The table below lists mean nearest-neighbour distance and surface energy for 9 films with (110) faces that contain sulfur, calculated with PET-OMAD-S in UPET 0.3.1.

| crystal | crystal structure | film | mean nearest-neighbour distance (Å) | surface energy (J/m²) |
|---|---|---|---|---|
| YPbPS(110) | P4/mmm | 8.6 Å | 2.7999 | 0.509 |
| MgHgS2(110) | P4/mmm | 13.6 Å | 2.6151 | 0.303 |
| ReMoTe2S2(110) | Imm2 | 10.0 Å | 2.4583 | 0.592 |
| TaAgS3(110) | Cmcm | 13.0 Å | 2.4393 | 0.946 |
| HfSnS4(110) | Imma | 5.1 Å | 2.4259 | 0.438 |
| Li2S(110) | antifluorite | 10.1 Å | 2.4022 | 0.576 |
| NbS2(110) | rutile | 8.5 Å | 2.3570 | 0.438 |
| ZnS(110) | zinc blende | 15.1 Å | 2.2894 | 0.508 |
| AlCuS2(110) | I-42d | 7.4 Å | 2.2163 | 0.579 |

Of all entries, YPbPS(110) shows the largest mean nearest-neighbour distance and AlCuS2(110) the smallest: 2.7999 Å against 2.2163 Å. In this table, mean nearest-neighbour distance and surface energy show no clear relation.